Crystals of space group P4/nmm: effective electron mass, shear modulus and refractive index

The table lists the effective electron mass, shear modulus and refractive index of 6 crystals of space group P4/nmm, calculated with PBE+D3(BJ) in VASP.

```
crystal	electron mass (mₑ)	shear modulus (GPa)	long-wavelength refractive index
YIO	1.590	25.46	2.222
LiHO	0.677	13.60	1.540
LaIO	0.805	23.81	2.238
BiIO	0.271	22.13	2.827
BiClO	0.377	31.53	2.480
BiBrO	0.395	25.63	2.596
```

The effective electron mass ranges from 0.271 mₑ for BiIO to 1.590 mₑ for YIO. The effective electron mass mostly falls as the refractive index rises across the table. Compared with LiHO, YIO has the higher refractive index (2.222 against 1.540) and still the larger effective electron mass (1.590 mₑ against 0.677 mₑ). With almost equal refractive index, 2.222 for YIO and 2.238 for LaIO, the two differ clearly in effective electron mass: 1.590 mₑ against 0.805 mₑ.